The table lists substitution energy, distance to the site's neighbours and change in volume per atom for 14 silicon-doped crystals, calculated with MACE-MPA-0 in MACE.

```
crystal   crystal structure                                                               defect  substitution energy (eV)  mean distance to neighbours (Å)  change in volume (%)
InP               rock salt                                           Si-doped, cell of 32 atoms                     0.002                            2.466                  −1.6
ZrCoSb         half-Heusler                                           Si-doped, cell of 24 atoms                     0.461                            2.584                  −1.5
AlGa2As3               Imm2                                           Si-doped, cell of 30 atoms                     0.776                            2.417                  −1.1
Li2GaAu               F-43m                                           Si-doped, cell of 32 atoms                     0.238                            2.641                  −0.9
AlBN2                 P-4m2    Si-doped, −1% biaxial strain in the (001) plane, cell of 32 atoms                     0.402                            1.744                  −0.7
GaAlN2                 P3m1                                           Si-doped, cell of 48 atoms                     0.977                            1.812                  −0.4
Ga2SbAs                P3m1                                           Si-doped, cell of 36 atoms                     1.027                            2.542                  −0.3
GaP                wurtzite                                           Si-doped, cell of 36 atoms                     1.200                            2.365                   0.7
Al3BN4               Cmc2_1                                           Si-doped, cell of 64 atoms                    −0.991                            1.773                   1.2
Li3P               P6_3/mmc                                           Si-doped, cell of 24 atoms                     2.359                            2.685                   2.6
Al4PN3                   Pm  Si-doped, +1.5% biaxial strain in the (001) plane, cell of 32 atoms                     4.587                            2.369                   3.2
Ga2PN                  P3m1                                           Si-doped, cell of 32 atoms                     1.349                            2.350                   5.0
Sc2InN3               P-3m1                                           Si-doped, cell of 24 atoms                     4.508                            2.476                   6.1
PbF2               fluorite                                           Si-doped, cell of 24 atoms                     1.024                            2.753                   8.1
```

The substitution energy is highest for Si-doped Al4PN3 and lowest for Si-doped Al3BN4, at 4.587 eV and −0.991 eV. Crystals with a higher substitution energy mostly have a larger change in volume per atom.

Si-doped AlGa2As3 and Si-doped Al3BN4 run against this: Si-doped AlGa2As3 has the higher substitution energy (0.776 eV against −0.991 eV), yet its change in volume per atom is smaller, −1.1 % against 1.2 %. Si-doped Ga2SbAs and Si-doped PbF2 have nearly the same substitution energy (1.027 eV and 1.024 eV), but their change in volume per atom differs clearly: −0.3 % against 8.1 %. Defects are neutral, and their energies are for atoms exchanged with the pure elements.